This table gives Fermi velocity and density of states near the Fermi level for 10 crystals of two elements. None of these values are measured. They come from vdW-DF-cx calculations carried out in SIESTA. Structural relaxation was done beforehand with PBE. Keep in mind that the mean atomic mass is taken from the formula and is not an outcome of the calculations.

| crystal | mean atomic mass (u) | mean Fermi velocity (×10⁵ m/s) | DOS within 0.2 eV of the Fermi level (states/eV per atom) |
|---|---|---|---|
| PtRu2 (CdI2 type) | 132.4 | 5.1 | 1.06 |
| Ta2H (C2/m) | 121.0 | 5.4 | 0.53 |
| ScAg2 (I4/mmm) | 86.9 | 5.0 | 0.42 |
| CoPd (C2/m) | 82.7 | 2.6 | 1.22 |
| CoCu (WC type) | 61.2 | 3.0 | 1.10 |
| FeNi (WC type) | 57.3 | 3.4 | 0.88 |
| MoN (NiAs type) | 55.0 | 6.8 | 0.49 |
| NbN (NiAs type) | 53.5 | 4.5 | 0.21 |
| Cu2H (C2/m) | 42.7 | 9.5 | 0.16 |
| NiO (rock salt) | 37.3 | 3.2 | 0.82 |

- CoPd has the highest density of states near the Fermi level in the table (1.22 states/eV per atom), and Cu2H the lowest (0.16 states/eV per atom).
- The density of states near the Fermi level and the Fermi velocity tend to move in opposite directions here: a higher density of states near the Fermi level usually comes with a lower Fermi velocity.
- Ta2H and NbN go against this trend. Ta2H has the higher density of states near the Fermi level of the two (0.53 states/eV per atom against 0.21 states/eV per atom), yet its Fermi velocity (5.4 ×10⁵ m/s) is higher than that of NbN (4.5 ×10⁵ m/s).
- Likewise, PtRu2 has a higher density of states near the Fermi level than NiO (1.06 states/eV per atom and 0.82 states/eV per atom), but its Fermi velocity is higher than that of NiO: 5.1 ×10⁵ m/s for PtRu2 compared with 3.2 ×10⁵ m/s for NiO.